Computed substitution energy and density of states near the Fermi level of selected point defects in crystals that contain iridium

This table gives calculated values of the substitution energy and density of states near the Fermi level for 16 point defects in crystals that contain iridium. All calculations were carried out with PBEsol in Quantum ESPRESSO.

```
crystal,crystal structure,defect,substitution energy (eV),DOS within 0.4 eV of the Fermi level (states/eV per atom)
RhIr3O8,Cmmm,"Cl-doped, cell of 24 atoms",2.827,0.5
Al5Rh4Ir,P4/m,"Hg-doped, cell of 30 atoms",2.716,0.3
Li3Zr2Ir3B,R3m,"S-doped, cell of 36 atoms",-0.232,0.5
TiIrO4,Cmmm,"Cl-doped, cell of 24 atoms",2.032,0.3
PtIrO4,Cmmm,"Cl-doped, cell of 24 atoms",2.927,0.5
AlCuIr,Pmmm,"Ag-doped, cell of 24 atoms",0.335,0.4
BaIr2B2,I4/mmm,"Cl-doped, cell of 25 atoms",0.084,0.3
CaIr2,cubic Laves,"Ni-doped, cell of 24 atoms",0.073,0.9
Ir,fcc,"Co-doped, cell of 27 atoms",0.181,1.0
RhIrO4,Cmmm,"Fe-doped, cell of 24 atoms",-1.122,0.5
IrRuO4,Cmmm,"P-doped, −1.5% biaxial strain in the (100) plane, cell of 24 atoms",3.049,0.5
Ti2PtIrSi4,Pm,"Zr-doped, cell of 32 atoms",0.048,0.5
Nb3Ir,Pm-3n,"W-doped, cell of 32 atoms",0.511,0.8
Ti3IrSi4,Pm,"Ge-doped, cell of 32 atoms",0.466,0.6
Ti6AuIr,Pm-3,"Cd-doped, cell of 32 atoms",1.633,1.2
Al3Cu2Ir,Cmmm,"Zn-doped, cell of 24 atoms",0.301,0.2
```

P-doped IrRuO4 has the highest substitution energy in the table, at 3.049 eV, whereas the lowest substitution energy belongs to Fe-doped RhIrO4, at -1.122 eV. The density of states near the Fermi level and the substitution energy do not appear to be related in any clear way for these crystals.